Below are 15 arsenic-doped crystals, each with its maximum gap near the Fermi level and distance to the site's neighbours as calculated with PBE+D3(BJ) in VASP 6.6.1.

| crystal | crystal structure | defect | max. gap near the Fermi level (eV) | mean distance to neighbours (Å) |
|---|---|---|---|---|
| GeSiC2 | P-6m2 | As-doped, cell of 36 atoms | 1.00 | 2.281 |
| WSeS | P-6m2 | As-doped, cell of 24 atoms | 0.67 | 2.543 |
| WMoSeS3 | P3m1 | As-doped, cell of 24 atoms | 0.65 | 2.544 |
| WMoS4 | R3m | As-doped, cell of 24 atoms | 0.63 | 2.525 |
| GaInSeS | R3m | As-doped, cell of 28 atoms | 0.56 | 2.443 |
| Bi2TeSe2 | R-3m | As-doped, cell of 35 atoms | 0.54 | 3.047 |
| Mo2SeS3 | Pmn2_1 | As-doped, cell of 24 atoms | 0.51 | 2.534 |
| MoS2 | P6_3/mmc | As-doped, +0.75% biaxial strain in the (0001) plane, cell of 24 atoms | 0.48 | 2.527 |
| MoSeS | P-3m1 | As-doped, cell of 24 atoms | 0.44 | 2.553 |
| WMoSe4 | P-3m1 | As-doped, cell of 36 atoms | 0.36 | 2.537 |
| WMoTeS3 | P3m1 | As-doped, cell of 24 atoms | 0.31 | 2.557 |
| GaIn3Se2S2 | P3m1 | As-doped, cell of 32 atoms | 0.27 | 2.616 |
| Hf3Se2S4 | Cm | As-doped, cell of 27 atoms | 0.25 | 2.685 |
| HfSn2S6 | C2/m | As-doped, cell of 27 atoms | 0.23 | 2.701 |
| In2SeS | R3m | As-doped, cell of 28 atoms | 0.20 | 2.624 |

In general, the distance to the site's neighbours falls as the maximum gap near the Fermi level rises, although not in every case. The tendency does not hold between As-doped Bi2TeSe2 and As-doped WMoTeS3: the maximum gap near the Fermi level is 0.54 eV for As-doped Bi2TeSe2 and 0.31 eV for As-doped WMoTeS3, but the distance to the site's neighbours is 3.047 Å for As-doped Bi2TeSe2 and 2.557 Å for As-doped WMoTeS3, so As-doped Bi2TeSe2 has the larger distance to the site's neighbours. The largest maximum gap near the Fermi level belongs to As-doped GeSiC2 (1.00 eV), the smallest to As-doped In2SeS (0.20 eV).